## Worked example: the mean nearest-neighbour distance, formation energy and density of crystals that contain scandium

For 12 crystals that contain scandium, the mean nearest-neighbour distance, formation energy and density were computed with PBE. The program used was GPAW. The table summarises the results. The mean atomic mass is included for comparison. It is fixed by the formula and is not a computed result.

\begin{tabular}{lrrrrr}
\hline
crystal & structure & mean atomic mass (u) & mean nearest-neighbour distance (Å) & formation energy (eV/atom) & density (g/cm³) \\
\hline
Sc2AlInN4 & C2/m & 35.97 & 2.1749 & -1.0637 & 5.38 \\
Sc2CoIrO6 & C2/m & 43.71 & 1.9659 & -1.9957 & 6.85 \\
Sc2ZnSi & P4/mmm & 45.84 & 2.8652 & -0.4682 & 4.17 \\
ScCd2CuS4 & I-42m & 57.70 & 2.4187 & -0.9008 & 4.08 \\
Sc2PBr3 & P4/mmm & 60.10 & 2.6678 & -1.3465 & 3.90 \\
NaScSn & half-Heusler & 62.22 & 2.9380 & 0.1689 & 3.97 \\
Sc3Mn3Sn2 & P-6m2 & 67.14 & 2.9304 & -0.0912 & 5.88 \\
ScTi4TaGa8 & C2/m & 69.65 & 2.6549 & -0.4048 & 6.95 \\
Sc2Zr2GaIn & P-6m2 & 76.15 & 2.9002 & -0.2903 & 5.86 \\
Sc2GeTe3Se & Imm2 & 89.19 & 2.7799 & -0.8884 & 5.31 \\
ScCuTe2 & R-3m & 90.93 & 2.8761 & -0.6244 & 6.19 \\
ScAuTe2 & R3m & 124.28 & 2.7703 & -0.6448 & 6.04 \\
\hline
\end{tabular}

Of the crystals in the table, NaScSn has the largest mean nearest-neighbour distance, 2.9380 Å, and Sc2CoIrO6 has the smallest, 1.9659 Å. In most cases, a crystal whose mean nearest-neighbour distance is larger also has a formation energy that is higher. Not every crystal fits this picture. For Sc2GeTe3Se the mean nearest-neighbour distance is 2.7799 Å, which is larger than the 2.6549 Å of ScTi4TaGa8, but for ScTi4TaGa8 the formation energy is -0.4048 eV/atom, and that of Sc2GeTe3Se, -0.8884 eV/atom, is lower. It should be kept in mind that such calculations cannot show whether every one of these crystals can be made, and some of them exist only on paper.